The table that follows reports the Fermi velocity and density of states near the Fermi level of 7 crystals of three elements, each calculated with revTPSS in VASP. All structures had previously been relaxed with PBEsol, a different method from the one used for the properties.

```
crystal	structure	mean Fermi velocity (×10⁵ m/s)	DOS within 0.2 eV of the Fermi level (states/eV per atom)
In2BiP	R3m	3.9	0.151
LiAl2Pd	Heusler	10.8	0.223
LiSbS2	Pmmm	5.4	0.344
ZrTiN2	P4/mmm	7.6	0.396
LuGaIn2	P4/mmm	7.4	0.406
NiCu2Ag	R-3m	5.5	0.527
Ag2PtIr	P4/mmm	4.0	1.013
```

Of all the entries, LiAl2Pd reaches the highest Fermi velocity, 10.8 ×10⁵ m/s, whereas In2BiP shows the lowest, 3.9 ×10⁵ m/s. The Fermi velocity does not follow the density of states near the Fermi level in any evident way across this set.